Density, formation energy, effective electron mass and band gap of crystals that contain fluorine

Below are the density, formation energy, effective electron mass and band gap of 7 crystals that contain fluorine. None of these values is measured: each was calculated with r2SCAN, using VASP.

\begin{tabular}{lrrrrr}
\hline
crystal & structure & density (g/cm³) & formation energy (eV/atom) & electron mass (mₑ) & band gap (eV) \\
\hline
KScF4 & I-4m2 & 2.7 & -3.711 & 2.83 & 6.5 \\
RbNiF3 & cubic perovskite & 5.0 & -2.631 & 2.40 & 3.1 \\
NaAgF2 & P3m1 & 5.3 & -2.073 & 0.68 & 1.1 \\
CsNa2ScF6 & I4/m & 3.0 & -3.340 & 0.60 & 5.8 \\
Rb2KInF6 & Fm-3m & 3.8 & -2.992 & 0.56 & 6.3 \\
KInAg2F6 & Fm-3m & 4.6 & -1.997 & 0.55 & 2.8 \\
Ga4N3F3 & Cm & 5.6 & -1.269 & 0.20 & 0.9 \\
\hline
\end{tabular}

The density and the band gap broadly move in opposite directions. A crystal with a higher density will usually have a smaller band gap, though not always. The trend does not hold everywhere. Compare RbNiF3 and KInAg2F6, with a density of 5.0 g/cm³ and 4.6 g/cm³ respectively. Although RbNiF3 has the higher density, its band gap of 3.1 eV is larger than the 2.8 eV found for KInAg2F6. The 3 crystals that contain potassium have a mean band gap of 5.2 eV, compared with 2.7 eV for the others.